**Band gap, density and volume per atom across a set of crystals that contain selenium**

Using SIESTA 5.4.2 with revPBE+D3, the band gap, density and volume per atom were calculated for 14 crystals that contain selenium, and the results are collected in the table below. The mean atomic mass is included for comparison. It is found from the formula rather than from the calculations. It should be kept in mind that these calculations cannot tell whether every one of these crystals can be made. Some of them exist only on paper.

\begin{tabular}{lrrrrr}
\hline
crystal & structure & band gap (eV) & density (g/cm³) & mean atomic mass (u) & volume per atom (Å³) \\
\hline
Zn3Cd2Te4Se & Imm2 & 1.1 & 5.713 & 101 & 29.37 \\
HgSe & wurtzite & 0.0 & 7.918 & 140 & 29.31 \\
Zn3Hg2Te4Se & Imm2 & 0.6 & 6.723 & 119 & 29.31 \\
Ga2TeSe & R3m & 0.3 & 5.013 & 87 & 28.65 \\
HgSe & zinc blende & 0.0 & 8.233 & 140 & 28.19 \\
BiSb3Se6 & R3m & 0.0 & 6.181 & 105 & 28.16 \\
Mg3Cd4HgSe8 & Pm & 1.2 & 5.150 & 85 & 27.31 \\
GaSe & P-6m2 & 0.6 & 4.826 & 74 & 25.58 \\
InCuSe2 & I-42d & 0.0 & 5.636 & 84 & 24.77 \\
Zn3CdSe4 & Pm & 1.3 & 5.306 & 78 & 24.43 \\
Zn3HgSe4 & P-43m & 1.0 & 6.234 & 89 & 23.73 \\
ZnBe2CdTe2Se2 & Cm & 1.6 & 5.394 & 76 & 23.43 \\
Zn6Te2SeS3 & P31m & 1.1 & 5.047 & 69 & 22.55 \\
ZnSe & zinc blende & 1.7 & 5.356 & 72 & 22.38 \\
\hline
\end{tabular}

Among these crystals, the density is highest for HgSe (zinc blende) (8.233 g/cm³) and lowest for GaSe (4.826 g/cm³). As a rough trend, the mean atomic mass is higher for crystals whose density is higher. ZnBe2CdTe2Se2 and Ga2TeSe go against this tendency. ZnBe2CdTe2Se2 has the higher density of the two (5.394 g/cm³ against 5.013 g/cm³), but its mean atomic mass (76 u) is lower than that of Ga2TeSe (87 u). It may seem surprising that Ga2TeSe is less dense than ZnBe2CdTe2Se2 while having the heavier atoms. The explanation is the volume per atom, which is 28.65 Å³ for Ga2TeSe and 23.43 Å³ for ZnBe2CdTe2Se2. Density is the mean atomic mass divided by this volume, and the larger volume outweighs the higher mass. Likewise, Zn6Te2SeS3 does not follow the pattern when it is compared with GaSe. With 5.047 g/cm³ for Zn6Te2SeS3 and 4.826 g/cm³ for GaSe, Zn6Te2SeS3 has the higher density, but its mean atomic mass is lower (69 u against 74 u). For GaSe the volume per atom is 25.58 Å³, compared with 22.55 Å³ for Zn6Te2SeS3. Because density equals the mean atomic mass divided by the volume per atom, this larger volume is why GaSe is the less dense crystal despite its heavier atoms. The 5 crystals that contain mercury have a mean density of 6.852 g/cm³, while the others have a mean density of 5.386 g/cm³.